### Calculated band gap and volume per atom of crystals that contain barium

We calculated the band gap and volume per atom for 8 crystals that contain barium using PBE in VASP 6.6.1, and the results are gathered in the table.

```
crystal      structure  band gap (eV)  volume per atom (Å³)
Ba4Er              R3m            0.0                  57.7
Ba3Br2           P-3m1            0.0                  44.3
BaTl3B           Pm-3m            0.0                  29.0
BaMo3         P6_3/mmc            0.0                  27.7
BaF2          fluorite            6.6                  20.6
BaCa3O4          Pm-3m            2.3                  16.7
BaNa2MnP2O8      P-3m1            2.4                  13.2
BaH4              R-3m            2.5                  11.7
```

By and large, the volume per atom and the band gap move in opposite directions here: where the volume per atom is larger, the band gap is usually smaller. BaF2 runs against this trend. Its volume per atom is larger than that of BaNa2MnP2O8 (20.6 Å³ against 13.2 Å³), yet its band gap is larger (6.6 eV against 2.4 eV). Bear in mind that PBE tends to give band gaps below the measured values.